### Results for crystals that contain cadmium: effective hole mass, effective electron mass and band gap

The table below lists the effective hole mass, effective electron mass and band gap of 16 crystals that contain cadmium, as calculated with r2SCAN in GPAW. While the other values are calculated, the mean atomic mass is simply obtained from the chemical formula.

| crystal | structure | hole mass (mₑ) | electron mass (mₑ) | band gap (eV) | mean atomic mass (u) |
|---|---|---|---|---|---|
| ZnCd3Te2SeS | Pm | 0.20 | 0.09 | 0.32 | 96.1 |
| MgCdSnO3 | Pmm2 | 1.29 | 0.40 | 0.79 | 50.6 |
| Cd4TeSe2S | Pmm2 | 0.25 | 0.10 | 0.82 | 95.9 |
| Cd4HgTe5 | I-4 | 0.16 | 0.07 | 0.83 | 128.8 |
| Cd2TeSe | Cm | 0.25 | 0.09 | 0.94 | 107.8 |
| CdSe | wurtzite | 0.27 | 0.10 | 1.09 | 95.7 |
| MgCd7Se8 | P3m1 | 0.34 | 0.11 | 1.21 | 90.2 |
| Zn2Cd4Se3S3 | P3m1 | 0.38 | 0.14 | 1.22 | 76.1 |
| ZnCd2Te3 | Pm | 0.24 | 0.10 | 1.28 | 112.2 |
| CaCd2P2 | P-3m1 | 0.22 | 0.14 | 1.31 | 65.4 |
| CdS | P3m1 | 0.37 | 0.15 | 1.52 | 72.2 |
| MgCdWGeO6 | R3 | 1.90 | 1.20 | 1.88 | 48.9 |
| CdAgAsS3 | Cc | 1.13 | 0.44 | 1.93 | 65.2 |
| Al3GaCd2Se8 | C2 | 0.48 | 0.20 | 2.35 | 71.9 |
| Li2CdSnS4 | Pmn2_1 | 0.70 | 0.29 | 2.47 | 46.7 |
| V2Cd2O7 | C2/m | 2.07 | 1.53 | 2.81 | 39.9 |

Looking at the band gap column, V2Cd2O7 stands at the top with 2.81 eV, whereas ZnCd3Te2SeS, at 0.32 eV, has the smallest band gap of the table. In general, a larger band gap goes along with a larger effective electron mass in these crystals, with some exceptions. One exception is ZnCd2Te3 compared with MgCdSnO3. Although the band gap of ZnCd2Te3 is larger, at 1.28 eV against 0.79 eV, its effective electron mass of 0.10 mₑ is smaller than the 0.40 mₑ of MgCdSnO3.